Ionisation energy, electron affinity and minimum direct gap for a set of films that contain phosphorus: calculated values

Listed below are 13 films that contain phosphorus together with their ionisation energy, electron affinity and minimum direct gap. Each value is the result of an HSE06 calculation performed in VASP. Prior to these calculations, all structures were relaxed with PBE.

| crystal | crystal structure | film | ionisation energy (eV) | electron affinity (eV) | minimum direct gap (eV) |
|---|---|---|---|---|---|
| Al4SbAsP2(010) | Cm | 4.1 Å | 6.1 | 3.5 | 2.8 |
| AlIn2AsP2(010) | Imm2 | 12.4 Å | 5.6 | 3.7 | 2.0 |
| In3SbP2(11-20) | P3m1 | 6.6 Å | 5.4 | 4.3 | 1.2 |
| In2B2SbP3(11-20) | – | 7 Å, Sb at the surface | 5.0 | 4.0 | 1.3 |
| Zn2Si2BiAsP2(11-20) | – | 8 Å, Bi at the surface | 4.2 | 4.0 | 0.4 |
| In2PN(11-20) | P3m1 | 7.8 Å | 5.6 | 4.4 | 1.2 |
| Li3LaSbP(11-20) | P3m1 | 8.9 Å | 4.1 | 2.8 | 1.4 |
| B2PN(11-20) | P3m1 | 4.3 Å | 6.0 | 4.9 | 1.7 |
| P2Te3(010) | Pnma | 5.8 Å | 5.1 | 4.5 | 0.8 |
| AlB2AsP2(11-20) | P3m1 | 7.0 Å | 5.9 | 4.4 | 1.6 |
| AlInP2(11-20) | R3m | 4.0 Å | 6.2 | 3.4 | 2.9 |
| In2SbP(11-20) | P3m1 | 4.4 Å | 5.6 | 3.4 | 2.3 |
| Al4GaP5(100) | I-4m2 | 7.8 Å | 6.2 | 4.0 | 2.5 |

No crystal in the table exceeds the minimum direct gap of AlInP2(11-20), which is 2.9 eV, and none falls below that of Zn2Si2BiAsP2(11-20), which is 0.4 eV. A higher ionisation energy mostly goes together with a larger minimum direct gap in this table. One departure from the trend concerns P2Te3(010) and Li3LaSbP(11-20). With an ionisation energy of 5.1 eV, P2Te3(010) lies above Li3LaSbP(11-20) at 4.1 eV, but its minimum direct gap, 0.8 eV, is smaller than that of Li3LaSbP(11-20), 1.4 eV. The comparison of B2PN(11-20) with In2SbP(11-20) gives a further counterexample. Here B2PN(11-20) has the higher ionisation energy (6.0 eV versus 5.6 eV), and its minimum direct gap, at 1.7 eV, is nevertheless smaller than the value of 2.3 eV for In2SbP(11-20).